Crystals with the zinc-blende structure compared by Young's modulus, bulk modulus and Debye temperature

The table below lists the calculated Young's modulus, bulk modulus and Debye temperature of 9 crystals with the zinc-blende structure. All values were obtained with MACE-MPA-0+D3(BJ) in MACE.

```
crystal  Young's modulus (GPa)  bulk modulus (GPa)  elastic Debye temperature (K)
SiC                      388.8               222.4                           1067
GeC                      277.7               179.3                            631
BSb                      149.8               140.1                            388
GaP                      102.1                82.9                            377
AlAs                      93.7                91.2                            363
GaAs                      94.5                73.8                            309
MgSe                      47.7                52.6                            262
GaSb                      66.2                54.3                            233
InSb                      45.1                44.9                            177
```

There is a general tendency for the Young's modulus to be higher in crystals whose Debye temperature is higher. An exception is found in AlAs and GaAs. The Debye temperature is 363 K for AlAs and 309 K for GaAs, so AlAs has the higher Debye temperature, while its Young's modulus, 93.7 GPa, is lower than that of GaAs, 94.5 GPa. The mean Debye temperature is 502 K for the crystals outside the group of 3 that contain antimony, and 266 K within that group. The Debye temperature ranges from 177 K for InSb to 1067 K for SiC. For GaP 377 K, GaAs 309 K, GaSb 233 K, where a single element is exchanged for heavier members of its group, each step lowers the Debye temperature.